Crystals that contain silicon: maximum zone-centre phonon frequency without LO shift and density

11 crystals that contain silicon listed. Their maximum zone-centre phonon frequency without LO shift and density were calculated with SevenNet-0, run in SevenNet.

| crystal | structure | max. phonon at Γ, no LO shift (cm⁻¹) | density (g/cm³) |
|---|---|---|---|
| Si5Sn3 | R3m | 414.1 | 4.04 |
| Si2CO6 | C222 | 1222.5 | 2.55 |
| Si5C7 | Cm | 1016.3 | 3.21 |
| CoSi | Pnma | 398.8 | 6.13 |
| Ni3PtSi3Ge | Pm | 358.5 | 8.21 |
| Mn6SiSnC2 | P4/mmm | 623.7 | 7.54 |
| Al2Ga2SiO8 | C2/m | 837.3 | 4.37 |
| SnSiO4 | P321 | 1124.1 | 2.93 |
| ZrTaSi2Ge2 | C2 | 285.0 | 7.97 |
| LaTaSiGeO8 | I-4m2 | 841.6 | 6.02 |
| Si5Ge3SnC3 | Cm | 725.7 | 4.50 |

Crystals with a higher maximum zone-centre phonon frequency without LO shift mostly have a lower density. Not without exceptions. One case that does not fit: LaTaSiGeO8 against Si5Sn3. The maximum zone-centre phonon frequency without LO shift of LaTaSiGeO8 is higher (841.6 cm⁻¹ against 414.1 cm⁻¹). Its density is higher (6.02 g/cm³ against 4.04 g/cm³).